Below you will find 8 crystals of space group R3m. Their Fermi velocity and density of states near the Fermi level were calculated with PBEsol, and SIESTA 5.4.2 was the program used. For the geometry, the structures were taken as relaxed earlier with rev-vdW-DF2.

| crystal | mean Fermi velocity (×10⁵ m/s) | DOS within 0.2 eV of the Fermi level (states/eV per atom) |
|---|---|---|
| GeSnPbC | 4.95 | 0.20 |
| SnGeSiC | 8.40 | 0.36 |
| HfGeSnC | 7.21 | 0.38 |
| BeGeTeC | 7.33 | 0.51 |
| BeSnTeC | 7.24 | 0.55 |
| TiGeSnC | 4.64 | 0.61 |
| TiBeTeC | 3.28 | 0.68 |
| ZrBeTeC | 3.77 | 0.70 |

As a general pattern, the density of states near the Fermi level tends to be lower where the Fermi velocity is higher. Some crystals may not follow it. Looking closely, BeGeTeC and GeSnPbC do not fit the pattern. The Fermi velocity is 7.33 ×10⁵ m/s for BeGeTeC and 4.95 ×10⁵ m/s for GeSnPbC, while the density of states near the Fermi level is 0.51 states/eV per atom for BeGeTeC and 0.20 states/eV per atom for GeSnPbC, so the density of states near the Fermi level of BeGeTeC is higher.